The table holds 7 crystals that contain manganese. It lists their volumes per atom. UPET was used to compute these with PET-OMat-S+D3(BJ). The mean atomic mass is not a calculated result. It follows from the formula.

```
crystal             mean atomic mass (u)  volume per atom (Å³)
MnBi2Te2Se2 (R-3m)                126.58                28.362
MnZnTe2 (Cm)                       93.88                29.389
Mn3HgSeS3 (Pm)                     67.57                23.183
K2MgMnF6 (C2/m)                    27.14                14.067
CsKMnH6 (F-43m)                    25.89                17.458
MnH4SCl2O (C2)                     19.77                14.692
MnH4Cl2O2 (C2/m)                   17.99                12.559
```

The largest volume per atom belongs to MnZnTe2, with 29.389 Å³. The smallest belongs to MnH4Cl2O2, with 12.559 Å³. The volume per atom mostly grows with the mean atomic mass. A few crystals may break this pattern. An exception: MnBi2Te2Se2 has a mean atomic mass of 126.58 u, above the 93.88 u of MnZnTe2. Its volume per atom, 28.362 Å³, is smaller than the 29.389 Å³ of MnZnTe2. The mean volume per atom is 14.903 Å³ for the 3 crystals that contain hydrogen. It is 23.750 Å³ for the others. Calculations of this kind do not show whether all of these crystals can be made. Some exist only on paper.